This table holds calculated electron affinity, mean nearest-neighbour distance and minimum direct gap for 13 films with (11-20) faces, obtained with PBE in Quantum ESPRESSO.

| crystal | crystal structure | film | electron affinity (eV) | mean nearest-neighbour distance (Å) | minimum direct gap (eV) |
|---|---|---|---|---|---|
| AlGa2N3(11-20) | P3m1 | 6.4 Å | 3.960 | 1.872 | 1.86 |
| ZnHgBiBr(11-20) | P3m1 | 9.4 Å | 4.172 | 2.693 | 0.49 |
| In3AsPN(11-20) | P3m1 | 8.1 Å | 4.493 | 2.362 | 0.62 |
| InN(11-20) | wurtzite | 5.3 Å | 4.812 | 2.110 | 0.36 |
| La2AgIrSb2(11-20) | R3m | 7.1 Å | 3.231 | 2.754 | 0.52 |
| In5As2P3(11-20) | R3m | 4.3 Å | 3.577 | 2.548 | 1.69 |
| CaCdAsCl(11-20) | P-6m2 | 9.3 Å | 2.995 | 2.648 | 1.52 |
| HfAlN2F(11-20) | P-6m2 | 6.6 Å | 4.202 | 1.839 | 0.24 |
| SrCaCu2Sb2(11-20) | P-3m1 | 9.0 Å | 2.971 | 2.788 | 0.47 |
| CaMg2Bi2(11-20) | – | 10 Å, Bi at the surface | 3.481 | 2.982 | 0.64 |
| Cs2PtI3Cl3(11-20) | R3m | 12.1 Å | 4.749 | 2.760 | 1.25 |
| LiAlO2(11-20) | R-3m | 4.2 Å | 2.772 | 1.866 | 2.49 |
| LiNbO2(11-20) | P6_3/mmc | 7.3 Å | 2.691 | 1.989 | 0.37 |

- The electron affinity ranged from 2.691 eV for LiNbO2(11-20) to 4.812 eV for InN(11-20).
- In this set, the electron affinity did not follow the minimum direct gap in any recognisable pattern.
- Averaged over the 4 crystals that contain nitrogen, the electron affinity was 4.367 eV, compared with 3.404 eV for the others.